We calculated the effective electron mass and minimum direct gap of 11 crystals of three elements using LDA as implemented in SIESTA. The table below collects the values. The structures used here had first been relaxed with PBEsol. The mean atomic mass in the table was not a result of the calculations. It followed directly from the chemical formula.

```
crystal	structure	electron mass (mₑ)	minimum direct gap (eV)	mean atomic mass (u)
Mg2CdO3	P-3m1	0.27	2.151	34.8
NaTlO	P6_3mc	0.25	1.496	81.1
Cs6I4O	R-3c	0.30	2.063	120.1
HfSnO4	Pmmm	0.30	1.711	60.2
ZnHgS2	P3m1	0.07	0.447	82.5
AlB3N4	Pm	0.63	3.490	14.4
ZrHf3O8	Amm2	0.82	4.342	62.9
Cs3Ca2Cl7	I4/mmm	0.40	5.200	60.6
Cs6Br4O	R-3c	0.32	1.933	103.0
ScGa3O6	R3	0.32	3.393	35.0
InB3N4	P-43m	0.86	3.398	25.4
```

The minimum direct gap ranged from 0.447 eV for ZnHgS2 to 5.200 eV for Cs3Ca2Cl7. Where the effective electron mass was larger, the minimum direct gap was usually larger too. A counterexample came from InB3N4 and Cs3Ca2Cl7: with 0.86 mₑ the effective electron mass of InB3N4 was larger than the 0.40 mₑ of Cs3Ca2Cl7, but its minimum direct gap of 3.398 eV was smaller than 5.200 eV.